For 13 crystals of space group P4/mbm, the maximum atomic spin moments were calculated with r2SCAN in VASP, and the results are collected in the following table. Prior to these calculations, the structures had been relaxed with PBE+U. The column of mean atomic masses is derived from the formulae and does not depend on the calculations.

```
crystal    mean atomic mass (u)  max. spin moment of an atom (μB)
Cs3MnF7                      53                              2.82
Cs3CrF7                      53                              1.96
CsRb2FeF5                    51                              3.70
Cs2KCrF7                     45                              1.95
Rb3MnF7                      40                              2.82
Rb3CrF7                      40                              1.96
Rb2KFeF5                     40                              3.70
Rb2KVF7                      36                              0.96
RbK2FeF5                     35                              3.69
K3MnF5                       30                              4.52
K3MnF7                       28                              2.81
K3CrF7                       27                              1.95
KNa2NiF5                     27                              1.72
```

Within this set of crystals, the mean atomic mass shows no evident dependence on the maximum atomic spin moment. At one end of the range lies K3MnF5, with a maximum atomic spin moment of 4.52 μB, and at the other end lies Rb2KVF7, with a maximum atomic spin moment of 0.96 μB.